Densities of states near the Fermi level of crystals that contain phosphorus

This table gives densities of states near the Fermi level for 15 crystals that contain phosphorus. They were computed in GPAW at the RPBE level. The crystal structures were relaxed beforehand with PBE. The column of mean atomic mass is derived from the formula alone and involves no calculation.

| crystal | DOS within 0.2 eV of the Fermi level (states/eV per atom) | mean atomic mass (u) |
|---|---|---|
| Zn3InAs2P (P-6m2) | 0.44 | 70.25 |
| WP (Pnma) | 0.41 | 107.41 |
| TaNbP2 (P-6m2) | 0.61 | 83.95 |
| TaNbAsP (P3m1) | 0.19 | 94.94 |
| Co4GeP (P-6m2) | 0.89 | 56.56 |
| Ga2PN (P3m1) | 0.07 | 46.11 |
| Ni2P (P-62m) | 0.64 | 49.45 |
| Mg2PbP2 (P-4m2) | 0.41 | 63.55 |
| BSbP2 (R3m) | 0.30 | 48.63 |
| In2SbP (P-4m2) | 0.40 | 95.59 |
| AlSbAsP (Pmm2) | 0.25 | 63.66 |
| InCd3As2P (P-6m2) | 0.55 | 90.41 |
| Ga2SbP (R3m) | 0.04 | 73.05 |
| Co4SnP (P-6m2) | 1.04 | 64.24 |
| Be3AlBi2P (P-6m2) | 0.24 | 71.85 |

At 1.04 states/eV per atom, the density of states near the Fermi level of Co4SnP is the highest in the table. The lowest is that of Ga2SbP, at 0.04 states/eV per atom. No clear connection between the mean atomic mass and the density of states near the Fermi level appears in these data. Mg2PbP2 and Co4SnP show that a similar mean atomic mass need not mean a similar density of states near the Fermi level. The mean atomic masses are 63.55 u and 64.24 u, the densities of states near the Fermi level 0.41 states/eV per atom and 1.04 states/eV per atom. Averaged over the 4 crystals that contain antimony, the density of states near the Fermi level is 0.25 states/eV per atom. For the rest it is 0.50 states/eV per atom.